Overview of the calculated lattice parameter a and minimum direct gap of crystals of space group F-43m that contain oxygen

The lattice parameter a and minimum direct gap of 6 crystals of space group F-43m that contain oxygen are listed in the table below. All values were calculated with PBEsol in Quantum ESPRESSO 7.5.

```
crystal     a (Å)  minimum direct gap (eV)
MgHfTiPbO6  7.929                      1.8
BaSrHfPbO6  8.369                      2.5
LaTiAlPbO6  7.694                      2.8
BaSrTiSnO6  8.032                      3.2
BaSeO4      7.549                      3.5
Li6AsClO5   8.394                      3.8
```

The largest minimum direct gap in the table is found for Li6AsClO5 (3.8 eV), and the smallest minimum direct gap for MgHfTiPbO6 (1.8 eV). Within this set, the lattice parameter a cannot be inferred from the minimum direct gap, as no clear trend connects the two. For the remaining crystals the mean minimum direct gap is 3.5 eV, whereas for the 3 crystals that contain lead it is 2.4 eV.